Calculated formation energy, volume per atom, density and shear modulus of crystals of three elements

Here we look at 20 crystals of three elements. Their formation energy, volume per atom, density and shear modulus were calculated in SevenNet with SevenNet-l3i5, and the table below shows the results.

| crystal | structure | formation energy (eV/atom) | volume per atom (Å³) | density (g/cm³) | shear modulus (GPa) |
|---|---|---|---|---|---|
| Mg3ZnO4 | Pm-3m | −2.3545 | 9.79 | 4.3 | 91.77 |
| Mg3CdO4 | Pm-3m | −2.1545 | 11.00 | 4.7 | 74.87 |
| MnCoP | P-62m | −0.6267 | 11.27 | 7.1 | 68.79 |
| Ca3ZnO4 | Pm-3m | −2.4863 | 13.22 | 3.9 | 69.66 |
| Co3IrSi8 | Cmmm | −0.4915 | 13.42 | 6.1 | 25.57 |
| Mn2CoPt | P4/mmm | −0.2245 | 13.66 | 11.1 | 65.59 |
| Ru4SiGe3 | R3 | −0.3752 | 14.42 | 9.4 | 48.45 |
| Al5NiCu | Cm | −0.2632 | 14.50 | 4.2 | 35.19 |
| Al2PbC2 | P-3m1 | 0.3659 | 14.79 | 6.4 | 40.26 |
| NiPdGe2 | Pmn2_1 | −0.3637 | 15.12 | 8.5 | 30.38 |
| Zn2SeO | Cmmm | −0.9399 | 18.20 | 5.1 | 21.76 |
| Ti6BiSb | P-6m2 | −0.2574 | 18.25 | 7.0 | 11.03 |
| NiPtSn2 | Pnnm | −0.4248 | 19.34 | 10.5 | 28.63 |
| Sc5Al2As7 | C2/m | −1.0011 | 20.15 | 4.7 | 33.43 |
| TiSiO4 | Pmma | −2.8932 | 20.86 | 1.9 | 26.96 |
| NaAgSe | P4/mmm | −0.5617 | 24.27 | 4.8 | 9.58 |
| In2SbP | R-3m | −0.0304 | 25.05 | 6.3 | 17.71 |
| AlInSe3 | P6_3/mmc | −0.5508 | 25.07 | 5.0 | 18.12 |
| Si3Ge3Sn2 | P2_1 | 0.0743 | 25.17 | 4.4 | 26.19 |
| GePb2C | Cm | 0.9400 | 25.94 | 8.0 | 13.86 |

The shear modulus ranges from 9.58 GPa for NaAgSe up to 91.77 GPa for Mg3ZnO4. If you plot the shear modulus against the volume per atom, most points follow a falling trend, so a larger volume per atom usually means a lower shear modulus. You can see an exception in Si3Ge3Sn2 and Ti6BiSb: Si3Ge3Sn2 has the larger volume per atom of the two, 25.17 Å³ compared with 18.25 Å³, and still its shear modulus (26.19 GPa) is higher than that of Ti6BiSb (11.03 GPa). A mean shear modulus of 61.06 GPa is found for the 3 crystals that contain zinc, against 33.80 GPa for all the others.